For 17 crystals that contain arsenic, the net spin moments per atom were calculated in VASP with LDA, and the table collects the results. The structures had been relaxed beforehand with PBEsol. The mean atomic mass was derived from the formula rather than computed.

| crystal | structure | net moment per atom (μB) | mean atomic mass (u) |
|---|---|---|---|
| MnFeAs | P4/nmm | 0.00 | 61.90 |
| NaMnFeAs2 | Cmme | 0.53 | 56.72 |
| SrMn2As2 | P-3m1 | 0.84 | 69.47 |
| Mn2As | P4/nmm | 1.55 | 61.60 |
| MnAlFeAs | P2_1 | 0.72 | 53.17 |
| KMnFeAs2 | Cmme | 0.49 | 59.95 |
| Cr3Si4As2 | C222 | 0.14 | 46.46 |
| Zn3CrAs2Cl2 | Cmm2 | 0.49 | 58.61 |
| Co2As | P4/nmm | 0.22 | 64.26 |
| LiMnAs | P4/nmm | 0.00 | 45.60 |
| CrMoAs4 | P2/m | 0.00 | 74.61 |
| KNaMn2Fe2As4 | Cmm2 | 0.51 | 58.33 |
| LaMnAs | P4/nmm | 0.32 | 89.59 |
| Fe2As | P4/nmm | 1.01 | 62.20 |
| LaYCo4Au4As4 | Pm | 0.00 | 110.79 |
| KMnCoAs2 | I-4m2 | 0.29 | 60.56 |
| MnCrAs2 | Pnnm | 1.06 | 64.19 |

The net spin moment per atom and the mean atomic mass did not appear to be related in any clear way here.